SevenNet 0.13.0 was used with SevenNet-0 for all entries. The table holds change in volume per atom and substitution energy. It covers 14 carbon-doped crystals that contain nitrogen.

| crystal | crystal structure | defect | change in volume (%) | substitution energy (eV) |
|---|---|---|---|---|
| TaNb3N4 | P-6m2 | C-doped, cell of 32 atoms | -0.131 | 0.4 |
| Ti2BrN | P-6m2 | C-doped, −1% biaxial strain in the (0001) plane, cell of 36 atoms | 0.056 | 1.7 |
| TiN | rock salt | C-doped, cell of 32 atoms | 0.315 | 1.6 |
| Sc2GaIn2N5 | Cm | C-doped, cell of 30 atoms | 0.338 | 1.6 |
| ZrHfTiN3 | Imm2 | C-doped, cell of 30 atoms | 0.382 | 1.4 |
| HfTaN2 | P-6m2 | C-doped, cell of 36 atoms | 0.392 | 1.3 |
| Zr3HfN4 | P-6m2 | C-doped, cell of 32 atoms | 0.442 | 1.7 |
| Al4PN3 | Pm | C-doped, cell of 32 atoms | 0.462 | 2.2 |
| Ge5SnN8 | R-3m | C-doped, cell of 28 atoms | 0.581 | 1.9 |
| Si3N4 | P6_3/m | C-doped, cell of 42 atoms | 0.706 | 3.6 |
| YSc2AlN4 | Pmmm | C-doped, cell of 32 atoms | 0.743 | 3.2 |
| TiSi2Ge3N8 | Pm | C-doped, cell of 42 atoms | 0.786 | 3.2 |
| Sn3N4 | P6_3/m | C-doped, cell of 28 atoms | 0.935 | 2.4 |
| Si3Ge3N8 | Cc | C-doped, cell of 28 atoms | 1.170 | 2.9 |

The top value of the substitution energy belongs to C-doped Si3N4: 3.6 eV. The bottom value belongs to C-doped TaNb3N4: 0.4 eV. Compare the change in volume per atom with the substitution energy. Crystals with a larger change in volume per atom mostly have a higher substitution energy too. This is a tendency, not a rule. An exception is C-doped HfTaN2 compared with C-doped Ti2BrN. Its change in volume per atom is larger: 0.392 % versus 0.056 %. Its substitution energy is lower: 1.3 eV versus 1.7 eV. C-doped Sn3N4 and C-doped Si3N4 likewise go against the tendency. The change in volume per atom of C-doped Sn3N4 is 0.935 %, and that of C-doped Si3N4 is 0.706 %. The larger change in volume per atom belongs to C-doped Sn3N4. Even so, C-doped Sn3N4 has the lower substitution energy. Its value is 2.4 eV, compared with 3.6 eV for C-doped Si3N4. The mean substitution energy is 3.2 eV for the 3 crystals that contain silicon. It is 1.8 eV for the remaining ones.